For 6 crystals of space group P4mm, we calculated the formation energy, Fermi velocity and density with PBEsol, using Quantum ESPRESSO, and collect the results in the following table.

\begin{tabular}{lrrr}
\hline
crystal & formation energy (eV/atom) & mean Fermi velocity (×10⁵ m/s) & density (g/cm³) \\
\hline
AlCuIrRu & -0.1702 & 2.754 & 12.3 \\
NiIrSi2 & -0.5530 & 4.342 & 10.2 \\
Ti2CuAu & -0.3256 & 3.902 & 9.8 \\
AlGaNiRu & -0.5456 & 5.286 & 8.4 \\
TiNbCu2 & -0.0187 & 3.579 & 7.8 \\
TiAlAg2 & -0.1708 & 3.903 & 7.5 \\
\hline
\end{tabular}

Looking down the table, one sees that the Fermi velocity mostly runs opposite to the formation energy: crystals with a higher formation energy usually have a lower Fermi velocity. The trend does not hold for AlGaNiRu and NiIrSi2. Although AlGaNiRu has the higher formation energy of the two (-0.5456 eV/atom against -0.5530 eV/atom), its Fermi velocity is higher than that of NiIrSi2 (5.286 ×10⁵ m/s against 4.342 ×10⁵ m/s). The mean Fermi velocity is 3.412 ×10⁵ m/s for the 3 crystals that contain copper and 4.510 ×10⁵ m/s for all other entries. AlCuIrRu and TiAlAg2 have nearly the same formation energy (-0.1702 eV/atom and -0.1708 eV/atom), but their Fermi velocity differs clearly: 2.754 ×10⁵ m/s for AlCuIrRu and 3.903 ×10⁵ m/s for TiAlAg2. Among the crystals in the table, AlGaNiRu has the highest Fermi velocity (5.286 ×10⁵ m/s) and AlCuIrRu has the lowest Fermi velocity (2.754 ×10⁵ m/s).